### Surface energy and density of states near the Fermi level for films that contain cobalt

This table gives the surface energy and density of states near the Fermi level of 11 films that contain cobalt. Every value was computed with PBE using FLEUR MaX-R8.1.

| crystal | crystal structure | film | surface energy (J/m²) | DOS within 0.2 eV of the Fermi level (states/eV per atom) |
|---|---|---|---|---|
| NbCo3(0001) | P6_3/mmc | 4.1 Å | 2.55 | 1.946 |
| CoNi3Pt2(100) | C2/m | 6.4 Å | 1.36 | 1.446 |
| TaCo3(111) | Cu3Au type | 10.5 Å | 2.74 | 1.440 |
| CoNiPt2(110) | Pmmm | 8.7 Å | 1.68 | 1.246 |
| FeCoNi2(110) | Pmm2 | 8.1 Å | 2.01 | 1.091 |
| Fe2CoAu(110) | Pmmm | 6.5 Å | 1.57 | 0.958 |
| FeCo(010) | P2_1/m | 12.0 Å | 2.34 | 0.910 |
| Ta2CoMo(110) | Heusler | 8.9 Å | 2.50 | 0.853 |
| CoNiAs2(11-20) | P-3m1 | 7.2 Å | 0.98 | 0.615 |
| Al2Co(001) | P2/m | 19.0 Å | 1.65 | 0.584 |
| AlCo(110) | CsCl type | 18.1 Å | 2.12 | 0.488 |

NbCo3(0001) has the highest density of states near the Fermi level in the table, at 1.946 states/eV per atom, and AlCo(110) the lowest, at 0.488 states/eV per atom. Between surface energy and density of states near the Fermi level, the table shows no evident link. For CoNiPt2(110) and Al2Co(001), the surface energy hardly differs (1.68 J/m² against 1.65 J/m²), while the density of states near the Fermi level does (1.246 states/eV per atom against 0.584 states/eV per atom).